Table of crystals that contain phosphorus with their longitudinal speed of sound, bulk modulus and Debye temperature

This covers 10 crystals that contain phosphorus. The longitudinal speed of sound, bulk modulus and Debye temperature in the table were all obtained from PBEsol calculations in VASP 6.6.1.

```
crystal               longitudinal speed of sound (km/s)  bulk modulus (GPa)  elastic Debye temperature (K)
Rb4HgP2 (R-3m)                                     2.669                16.0                            142
AlIn3Sb2P2 (Cmm2)                                  4.273                55.4                            251
LiHgP (half-Heusler)                               3.893                60.7                            278
Li2CuP (P6_3/mmc)                                  6.196                65.9                            528
Al4SbAs2P (P3m1)                                   5.701                68.9                            364
Ga2AsP (Pmn2_1)                                    5.436                77.0                            378
Al3InP4 (I-42m)                                    6.687                81.8                            440
Sc4As3P (Pm-3m)                                    6.116                95.3                            437
TaNbP2 (Cm)                                        6.403               211.3                            481
Ta2WMoP4 (Pmm2)                                    6.250               230.5                            487
```

Going up in longitudinal speed of sound, the Debye temperature mostly goes up as well: a higher longitudinal speed of sound tends to come with a higher Debye temperature. Al3InP4 doesn't fit that tendency. Its longitudinal speed of sound is higher than that of Li2CuP (6.687 km/s against 6.196 km/s), yet its Debye temperature is lower (440 K against 528 K).